Using the unnamed code, the minimum direct gaps of the 10 crystals that contain oxygen collected in this table were computed with DD-r2SCANH. The geometries used here come from an earlier relaxation with HSE06. No calculation is involved in the mean atomic mass, which follows from the composition given by the formula.

| crystal | structure | minimum direct gap (eV) | mean atomic mass (u) |
|---|---|---|---|
| MgO2 | Pa-3 | 9.119 | 18.8 |
| LiAgB2O4 | I-4 | 6.856 | 25.1 |
| ZnGeO3 | R-3 | 5.845 | 37.2 |
| Nb2O5 | C2/m | 5.314 | 38.0 |
| GeO2 | Pbcn | 5.264 | 34.9 |
| LaTaO4 | Pbca | 4.899 | 64.0 |
| TiO2 | Pnma | 4.636 | 26.6 |
| Cd2SnO4 | Pbam | 2.893 | 58.2 |
| WMoO6 | P4/n | 1.989 | 47.0 |
| Cu2O | Pn-3m | 1.796 | 47.7 |

In most cases, a higher mean atomic mass goes together with a smaller minimum direct gap. An exception is Nb2O5: its mean atomic mass (38.0 u) is higher than that of TiO2 (26.6 u), yet its minimum direct gap, 5.314 eV, is larger than that of TiO2 (4.636 eV). At the upper end of the range of minimum direct gap lies MgO2 with 9.119 eV, and at the lower end Cu2O with 1.796 eV.